## Crystals of three elements, calculated elastic constant C44, transverse speed of sound and volume per atom

The table lists the elastic constant C44, transverse speed of sound and volume per atom of 10 crystals of three elements, calculated with SevenNet-l3i5 in SevenNet.

\begin{tabular}{lrrrr}
\hline
crystal & structure & C44 (GPa) & transverse speed of sound (km/s) & volume per atom (Å³) \\
\hline
Cu8Sb3As & P4mm & 18 & 1.41 & 16.0 \\
Zn6Se5S & R3 & 19 & 2.14 & 23.1 \\
InTlAs2 & P-4m2 & 19 & 1.60 & 30.9 \\
TiAlP2 & P-4m2 & 32 & 3.08 & 21.6 \\
Mn2SiO4 & spinel & 61 & 3.17 & 11.0 \\
Mg3ZnO4 & R-3m & 68 & 4.36 & 9.8 \\
TiAlCo2 & P4/mmm & 70 & 3.00 & 12.5 \\
MnCo9Pt2 & P-3m1 & 72 & 2.81 & 11.6 \\
Si3Ge3N8 & R3 & 104 & 5.06 & 10.7 \\
CoNi6Pt & P4/mmm & 111 & 2.73 & 11.5 \\
\hline
\end{tabular}

In most cases, the crystal with the higher transverse speed of sound has the smaller volume per atom. This does not hold for TiAlP2 and CoNi6Pt. The transverse speed of sound of TiAlP2, 3.08 km/s, exceeds the 2.73 km/s of CoNi6Pt, but the volume per atom of TiAlP2 is larger: 21.6 Å³ against 11.5 Å³. Of all entries, Si3Ge3N8 has the highest transverse speed of sound and Cu8Sb3As the lowest: 5.06 km/s and 1.41 km/s.